## Selected crystals that contain tungsten and their calculated density, formation energy and volume per atom

This table gives calculated values of the density, formation energy and volume per atom for 9 crystals that contain tungsten. The calculations used PET-MAD-S 1.6 and were carried out in UPET. The column for mean atomic mass is derived from the composition of each crystal rather than from the calculations.

| crystal | structure | density (g/cm³) | mean atomic mass (u) | formation energy (eV/atom) | volume per atom (Å³) |
|---|---|---|---|---|---|
| Na2TlWF6 | Fm-3m | 4.6 | 54.82 | -2.0708 | 19.6 |
| TaAl6W | P4/mmm | 7.2 | 65.84 | -0.2938 | 15.2 |
| V2WGe6 | C222 | 9.2 | 80.17 | -0.0351 | 14.5 |
| Hf4WSi5 | R-3m | 9.5 | 103.82 | -0.3753 | 18.1 |
| WMoB4 | R3m | 9.8 | 53.84 | -0.4100 | 9.1 |
| HfNb2WN4 | P-6m2 | 11.7 | 75.52 | -1.1509 | 10.7 |
| ZrWC | P4_2/mcm | 11.9 | 95.69 | 0.0787 | 13.4 |
| TaW3 | Ama2 | 18.3 | 183.12 | 0.0395 | 16.7 |
| TaW2 | I4/mmm | 18.4 | 182.88 | -0.0841 | 16.5 |

The table shows a tendency for the density to increase along with the mean atomic mass, such that crystals with a higher mean atomic mass mostly have a higher density. One deviation concerns TaAl6W and WMoB4. The mean atomic mass is higher for TaAl6W, at 65.84 u against 53.84 u, but the density of TaAl6W, 7.2 g/cm³, is lower than that of WMoB4, 9.8 g/cm³. Although the atoms of TaAl6W are heavier, it is the less dense of the two, because they occupy more space: a volume per atom of 15.2 Å³ against 9.1 Å³ for WMoB4. Since density equals the mean atomic mass divided by the volume per atom, this larger volume accounts for the result. In the comparison of Hf4WSi5 with HfNb2WN4, the expected relation is again not observed: Hf4WSi5 shows the higher mean atomic mass (103.82 u versus 75.52 u), and yet its density of 9.5 g/cm³ is lower than the value of 11.7 g/cm³ for HfNb2WN4. The volume per atom of Hf4WSi5 is 18.1 Å³, whereas that of HfNb2WN4 is 10.7 Å³. Because density is the mean atomic mass divided by this volume, the more spacious arrangement of Hf4WSi5 makes it the less dense crystal even though its atoms are heavier. The highest density in the table belongs to TaW2, with 18.4 g/cm³. The lowest density is that of Na2TlWF6, with 4.6 g/cm³.